Results for crystals that contain oxygen: transverse speed of sound, Poisson's ratio and volume per atom

The table below lists transverse speed of sound, Poisson's ratio and volume per atom for 19 crystals that contain oxygen, all calculated with SevenNet-l3i5 in SevenNet 0.13.0.

```
crystal	transverse speed of sound (km/s)	Poisson's ratio	volume per atom (Å³)
CdO (P6_3mc)	1.79	0.41	17.1
HfNbO4 (P2_1/c)	3.15	0.35	12.6
LaTaSi2O8 (I-4m2)	3.25	0.34	12.0
Hf3VO8 (C2/m)	3.25	0.32	12.1
ScTaO4 (Pnc2)	3.17	0.32	12.0
YAlO3 (R32)	3.90	0.31	11.7
Gd4Lu3ScO12 (P-1)	2.86	0.30	13.6
NbAlPb2O6 (Fm-3m)	3.06	0.30	12.5
HfSiSn2O8 (Immm)	3.59	0.30	11.5
LaLuAl2O6 (P2_1/c)	3.01	0.30	13.0
Sr3ZrRuO7 (I4mm)	3.48	0.29	14.6
Zr2Si2SO7 (Cm)	3.57	0.29	12.9
Au2AsPO8 (C2)	1.58	0.28	15.9
NaLiTaNbO6 (R3)	2.90	0.27	11.9
La2MgGeO6 (P4/mmm)	3.73	0.26	11.9
Li2NbVO6 (R-3)	4.37	0.26	10.3
Ca6SiSnO2 (Fm-3m)	3.34	0.26	21.9
Mg4ZnO5 (Immm)	4.68	0.25	9.8
SiGeP2O (P2_1)	2.55	0.16	18.3
```

The largest volume per atom in the table belongs to Ca6SiSnO2, at 21.9 Å³, and the smallest to Mg4ZnO5, at 9.8 Å³. Sorting by transverse speed of sound mostly sorts by volume per atom in reverse: crystals with a higher transverse speed of sound generally show a smaller volume per atom. Compare Sr3ZrRuO7 with NaLiTaNbO6: Sr3ZrRuO7 has the higher transverse speed of sound, 3.48 km/s against 2.90 km/s, and still its volume per atom is larger, 14.6 Å³ against 11.9 Å³.

As usual with this kind of calculation, it is not clear that every crystal here can be made. Some exist only on paper.